Table of electron affinity, ionisation energy and mean nearest-neighbour distance for films that contain zinc

For 13 films that contain zinc, the electron affinity, ionisation energy and mean nearest-neighbour distance were calculated with PBEsol in VASP and are given in the table.

<table>
<tr><th>crystal</th><th>crystal structure</th><th>film</th><th>electron affinity (eV)</th><th>ionisation energy (eV)</th><th>mean nearest-neighbour distance (Å)</th></tr>
<tr><td>MgZnTe2(11-20)</td><td>P3m1</td><td>4.4 Å</td><td>3.02</td><td>5.839</td><td>2.6063</td></tr>
<tr><td>ZnSiN2(11-20)</td><td>P3m1</td><td>4.6 Å</td><td>4.47</td><td>5.617</td><td>1.7528</td></tr>
<tr><td>Zn3Cd2Se2S3(11-20)</td><td>R3m</td><td>4.0 Å</td><td>3.55</td><td>6.012</td><td>2.3109</td></tr>
<tr><td>ZnCdSeS(010)</td><td>Pmc2_1</td><td>14.1 Å</td><td>4.28</td><td>5.654</td><td>2.4028</td></tr>
<tr><td>ZnHgTeSe(11-20)</td><td>P3m1</td><td>10.8 Å</td><td>4.49</td><td>5.311</td><td>2.5115</td></tr>
<tr><td>Zn2SiO4(110)</td><td>I-42d</td><td>7.5 Å</td><td>5.33</td><td>7.668</td><td>1.7000</td></tr>
<tr><td>Mg2Zn3S5(11-20)</td><td>R3m</td><td>5.8 Å</td><td>3.28</td><td>6.095</td><td>2.3039</td></tr>
<tr><td>ZnCd2Te2Se(11-20)</td><td>P3m1</td><td>4.4 Å</td><td>3.48</td><td>5.495</td><td>2.5731</td></tr>
<tr><td>CaZn2SbAs(11-20)</td><td>P3m1</td><td>6.4 Å</td><td>3.55</td><td>4.137</td><td>2.6073</td></tr>
<tr><td>CaZnCdSb2(11-20)</td><td>P3m1</td><td>6.8 Å</td><td>3.64</td><td>4.079</td><td>2.7775</td></tr>
<tr><td>Zn2SeO(110)</td><td>–</td><td>8 Å, O at the surface</td><td>4.96</td><td>5.467</td><td>2.0896</td></tr>
<tr><td>ZnSiP2(110)</td><td>I-42d</td><td>9.5 Å</td><td>4.69</td><td>5.552</td><td>2.2481</td></tr>
<tr><td>NaZnSb(100)</td><td>P4/nmm</td><td>8.8 Å</td><td>3.27</td><td>3.413</td><td>2.8110</td></tr>
</table>

Ionisation energy ranges from 3.413 eV for NaZnSb(100) to 7.668 eV for Zn2SiO4(110). Mean nearest-neighbour distance and ionisation energy tend to move in opposite directions in this table. MgZnTe2(11-20) and Zn2SeO(110) do not fit. The mean nearest-neighbour distance is larger for MgZnTe2(11-20) (2.6063 Å against 2.0896 Å), while the ionisation energy of MgZnTe2(11-20) is higher (5.839 eV against 5.467 eV).